I calculated the degree of spin polarisation near the Fermi level and maximum atomic spin moment of 6 crystals of space group P-3m1 that contain sulfur with PBE+D3(BJ), using GPAW, and put the results in the table below. The mean atomic mass column comes straight from the chemical formula, not from the calculations.

```
crystal   mean atomic mass (u)  degree of spin polarisation (%)  max. spin moment of an atom (μB)
HfVSe2S2                 75.25                               69                               1.2
VSn2S6                   53.41                               86                               1.1
ZrVSe2S2                 60.70                               64                               1.2
VTeS                     70.20                               17                               0.6
V2Se2S                   58.38                               98                               1.8
LiRu3S6                  50.25                                8                               0.3
```

As a rough trend, the entries with a larger maximum atomic spin moment also have a higher degree of spin polarisation near the Fermi level. It doesn't hold for every pair. For ZrVSe2S2 I get a maximum atomic spin moment of 1.2 μB and a degree of spin polarisation near the Fermi level of 64 %, for VSn2S6 a maximum atomic spin moment of 1.1 μB and a degree of spin polarisation near the Fermi level of 86 %, so ZrVSe2S2 has the larger maximum atomic spin moment but its degree of spin polarisation near the Fermi level is lower. V2Se2S has the highest degree of spin polarisation near the Fermi level in the table at 98 %, and LiRu3S6 has the lowest degree of spin polarisation near the Fermi level at 8 %. Averaged over the 3 crystals that contain selenium, the degree of spin polarisation near the Fermi level is 77 %. For the rest it is 37 %.